Each row is one of 8 crystals that contain oxygen. The columns give the mean nearest-neighbour distance and formation energy. These are calculated values (MACE-MPA-0, MACE 0.3.16).

| crystal | structure | mean nearest-neighbour distance (Å) | formation energy (eV/atom) |
|---|---|---|---|
| KNa2AuO2 | Imm2 | 2.255 | -0.8875 |
| HfTi2O6 | P-3m1 | 2.069 | -3.1692 |
| BaTiAl2O6 | I-42m | 1.977 | -2.8121 |
| PbTiO3 | P4mm | 1.994 | -2.4816 |
| Ba4ZrHf2TiO12 | P4/mmm | 2.234 | -3.4098 |
| Y2CuAgO4 | P-6m2 | 2.045 | -2.4563 |
| GeO2 | Pbcn | 1.900 | -1.7495 |
| Ba3SrSn4O12 | Pmm2 | 2.215 | -2.3335 |

GeO2 has the smallest mean nearest-neighbour distance of all entries. KNa2AuO2 has the largest mean nearest-neighbour distance. Mean nearest-neighbour distance and formation energy seem unrelated in this set of crystals. Neither follows the other in a clear way.